The formation energy and density of states near the Fermi level of crystals of space group P-6m2

The table below lists the calculated formation energy and density of states near the Fermi level of 9 crystals of space group P-6m2, obtained with PBE in the unnamed code.

```json
[
  {"crystal": "TiNb3N4", "formation energy (eV/atom)": -1.20, "DOS within 0.2 eV of the Fermi level (states/eV per atom)": 0.3},
  {"crystal": "HfNb3C2N2", "formation energy (eV/atom)": -0.96, "DOS within 0.2 eV of the Fermi level (states/eV per atom)": 0.3},
  {"crystal": "SrTiN2", "formation energy (eV/atom)": -0.37, "DOS within 0.2 eV of the Fermi level (states/eV per atom)": 0.2},
  {"crystal": "Ni2Pd2SiGe", "formation energy (eV/atom)": -0.30, "DOS within 0.2 eV of the Fermi level (states/eV per atom)": 0.6},
  {"crystal": "ZnPd4Pb", "formation energy (eV/atom)": -0.28, "DOS within 0.2 eV of the Fermi level (states/eV per atom)": 0.4},
  {"crystal": "Ru4SiGe", "formation energy (eV/atom)": -0.02, "DOS within 0.2 eV of the Fermi level (states/eV per atom)": 1.3},
  {"crystal": "Y6MgAg", "formation energy (eV/atom)": 0.00, "DOS within 0.2 eV of the Fermi level (states/eV per atom)": 1.5},
  {"crystal": "CaLiY6", "formation energy (eV/atom)": 0.17, "DOS within 0.2 eV of the Fermi level (states/eV per atom)": 2.0},
  {"crystal": "Mn6SnBi", "formation energy (eV/atom)": 0.26, "DOS within 0.2 eV of the Fermi level (states/eV per atom)": 0.8}
]
```

The density of states near the Fermi level and the formation energy tend to rise together, with a higher density of states near the Fermi level generally accompanied by a higher formation energy. Not every crystal follows this pattern. Compare Y6MgAg and Mn6SnBi, whose density of states near the Fermi level values are 1.5 states/eV per atom and 0.8 states/eV per atom, respectively. Although the density of states near the Fermi level of Y6MgAg is higher, its formation energy (0.00 eV/atom) is lower than that of Mn6SnBi (0.26 eV/atom). On average, the formation energy comes to -0.84 eV/atom for the 3 crystals that contain nitrogen and to -0.03 eV/atom for the others.